**Crystals that contain silver and their Fermi velocity, density of states near the Fermi level, density and formation energy**

For 9 crystals that contain silver, the Fermi velocity, density of states near the Fermi level, density and formation energy were calculated with LDA, using VASP 6.6.1, and the results are collected in the following table.

| crystal | structure | mean Fermi velocity (×10⁵ m/s) | DOS within 0.2 eV of the Fermi level (states/eV per atom) | density (g/cm³) | formation energy (eV/atom) |
|---|---|---|---|---|---|
| Mg2CdAg | Heusler | 12.753 | 0.27 | 6.1 | -0.20 |
| AgAuSn2 | P-3m1 | 10.857 | 0.35 | 10.3 | -0.13 |
| MnGaAgPt | F-43m | 5.545 | 0.50 | 12.4 | -0.10 |
| ZnAg | P4/mmm | 14.718 | 0.24 | 9.8 | -0.06 |
| Ag3Au | Cmmm | 12.023 | 0.28 | 13.4 | -0.04 |
| Ag3Sn | Fm-3m | 11.706 | 0.22 | 10.4 | 0.00 |
| Ag3Sn | P-6m2 | 12.336 | 0.27 | 10.1 | 0.10 |
| AgMo | P4/mmm | 6.126 | 0.64 | 11.0 | 0.44 |
| AgRu | P4/mmm | 3.912 | 1.30 | 11.9 | 0.66 |

The Fermi velocity and the density of states near the Fermi level tend to move in opposite directions: where the Fermi velocity is higher, the density of states near the Fermi level is usually lower. Mg2CdAg and Ag3Sn (Fm-3m) form an exception: with Fermi velocity values of 12.753 ×10⁵ m/s and 11.706 ×10⁵ m/s, the density of states near the Fermi level of Mg2CdAg (0.27 states/eV per atom) is higher than that of Ag3Sn (Fm-3m) (0.22 states/eV per atom). The densities given here are expected to be slightly too high, since LDA usually gives volumes slightly smaller than measured.